# Table of band gap, surface energy and ionisation energy for films that contain phosphorus

Listed below are 8 films that contain phosphorus together with their band gap, surface energy and ionisation energy. All values were calculated with r2SCAN using the unnamed code.

```
crystal           crystal structure    film  band gap (eV)  surface energy (J/m²)  ionisation energy (eV)
AlBPN(11-20)                   P3m1   6.3 Å           2.25                  1.391                   5.432
In5Sb2P3(100)                  Imm2   4.3 Å           1.80                  0.455                   5.373
Al6SbAs3P2(010)                  Cm  18.2 Å           1.67                  0.778                   5.353
In4AsP3(11-20)                 P3m1   6.3 Å           1.50                  0.648                   5.626
Al5SbAs3P(11-20)                R3m   8.1 Å           1.25                  0.753                   5.400
AlGaInP3(110)                C222_1  10.6 Å           0.91                  1.440                   5.157
In3AsP2(11-20)                 P3m1   6.4 Å           0.87                  0.704                   5.325
Al5As3P2(11-20)                 R3m   6.0 Å           0.65                  0.970                   5.640
```

Of all crystals in the table, In5Sb2P3(100) has the lowest surface energy (0.455 J/m²) and AlGaInP3(110) the highest (1.440 J/m²). Between band gap and surface energy, no clear connection can be made out for these crystals.